### Lattice parameter c and band gap of crystals of space group P-42_1m

The lattice parameter c and band gap in the following table were computed in CP2K 2026.2 with LDA, for 6 crystals of space group P-42_1m.

| crystal | c (Å) | band gap (eV) |
|---|---|---|
| AgInTe2 | 4.325 | 0.000 |
| GaAgTe2 | 4.002 | 0.000 |
| ZrSiO4 | 5.990 | 2.516 |
| AlAgTe2 | 4.049 | 0.000 |
| TiSiO4 | 5.662 | 1.464 |
| SiGeO4 | 5.527 | 3.349 |

The lattice parameter c ranges from 4.002 Å for GaAgTe2 to 5.990 Å for ZrSiO4. Looking down the columns, the crystals with the larger band gap usually also have the larger lattice parameter c.

Compare SiGeO4 and ZrSiO4: the band gap is larger for SiGeO4 (3.349 eV, against 2.516 eV), but the lattice parameter c is smaller (5.527 Å, against 5.990 Å). If you separate the 3 crystals that contain tellurium from the others, the mean lattice parameter c comes to 4.125 Å for them and 5.726 Å for the rest.